## A comparison of band gaps across crystals of the CsCl type

Using G0W0@LDA in ABINIT 10.8.3, I worked out the band gaps for 8 crystals of the CsCl type, and these calculated values make up the table below. All structures had first been relaxed with PBE, and these relaxed structures were then used for the calculations. The mean atomic mass was not calculated but simply worked out from each formula.

```
crystal  mean atomic mass (u)  band gap (eV)
CsI                       130           5.48
CsBr                      106           6.35
RbI                       106           5.22
BaS                        85           2.81
CsCl                       84           7.46
KI                         83           5.09
CsH                        67           4.26
LiCl                       21           6.73
```

No clear trend links the mean atomic mass to the band gap in this set of results. CsCl comes out with the largest band gap in the table, 7.46 eV, whilst BaS has the smallest band gap, 2.81 eV.